This table holds the substitution energy and distance to the site's neighbours of 9 point defects in crystals that contain chlorine, calculated with PET-OMat-S+D3(BJ) in UPET 0.3.1.

| crystal | crystal structure | defect | substitution energy (eV) | mean distance to neighbours (Å) |
|---|---|---|---|---|
| Rb3BrCl2 | P-6m2 | S-doped, cell of 24 atoms | 2.919 | 3.341 |
| CaCl2 | Pnnm | Br-doped, cell of 24 atoms | 0.596 | 2.860 |
| Cs2YAgCl6 | Fm-3m | Se-doped, cell of 30 atoms | 3.123 | 2.642 |
| HfCl4 | P2/c | S-doped, cell of 30 atoms | 2.665 | 2.448 |
| CdCl2 | R-3m | Ga-doped, cell of 36 atoms | 1.086 | 2.441 |
| HfTiCl8 | P2 | Nb-doped, cell of 40 atoms | 1.764 | 2.424 |
| CsICl2 | R-3m | Se-doped, cell of 32 atoms | 1.597 | 2.419 |
| CuAg3Cl4 | P-43m | Zn-doped, cell of 32 atoms | −0.481 | 2.297 |
| Bi2BrClO2 | P4mm | Hf-doped, cell of 24 atoms | −3.748 | 2.086 |

Sorting by distance to the site's neighbours roughly sorts by substitution energy too, since larger distances to the site's neighbours tend to come with higher substitution energies. One pair that does not fit is Br-doped CaCl2 (distance to the site's neighbours 2.860 Å, substitution energy 0.596 eV) and Nb-doped HfTiCl8 (distance to the site's neighbours 2.424 Å, substitution energy 1.764 eV). The distance to the site's neighbours of Br-doped CaCl2 is larger, and still its substitution energy is lower. Of all entries, Se-doped Cs2YAgCl6 comes out with the highest substitution energy (3.123 eV). The lowest substitution energy is that of Hf-doped Bi2BrClO2, at −3.748 eV. Defect energies are for neutral defects, with atoms exchanged with the pure elements.